### Selected point defects in crystals that contain barium: calculated change in volume per atom, substitution energy and distance to the site's neighbours

For each of 11 point defects in crystals that contain barium, the table gives the change in volume per atom, substitution energy and distance to the site's neighbours as calculated with PET-OMAD-S in UPET.

| crystal | crystal structure | defect | change in volume (%) | substitution energy (eV) | mean distance to neighbours (Å) |
|---|---|---|---|---|---|
| Ba2TiNbO6 | P4/mmm | Mg-doped, cell of 40 atoms | 0.9 | 0.79 | 2.13 |
| BaCu2As2 | I4/mmm | Al-doped, cell of 25 atoms | 2.4 | −0.58 | 2.49 |
| BaAl2P2 | P6_3/mmc | As-doped, cell of 30 atoms | 0.7 | 0.13 | 2.53 |
| BaIr2P2 | I4/mmm | Se-doped, cell of 25 atoms | 0.8 | 1.01 | 2.62 |
| BaScCuSe3 | Cmcm | Br-doped, cell of 36 atoms | 0.9 | 0.39 | 2.78 |
| BaTaO3 | cubic perovskite | Ca-doped, cell of 40 atoms | −0.8 | 0.64 | 2.83 |
| BaMoO3 | cubic perovskite | K-doped, cell of 40 atoms | −0.9 | 1.58 | 2.83 |
| BaSrSi4 | P2/m | K-doped, cell of 24 atoms | 0.1 | 1.23 | 3.23 |
| BaPtSi3 | I4mm | K-doped, cell of 25 atoms | −0.8 | 1.83 | 3.32 |
| Ba5Ga5Sn | P-6m2 | As-doped, cell of 44 atoms | −1.3 | −0.65 | 3.34 |
| BaFe2AsP | I4mm | Sr-doped, cell of 25 atoms | −1.3 | 0.10 | 3.58 |

A larger change in volume per atom mostly goes with a smaller distance to the site's neighbours in these crystals. An exception is Br-doped BaScCuSe3: its change in volume per atom is larger than that of As-doped BaAl2P2 (0.9 % against 0.7 %), yet its distance to the site's neighbours is larger (2.78 Å against 2.53 Å). The defect energies given are for neutral defects, with atoms exchanged with the pure elements.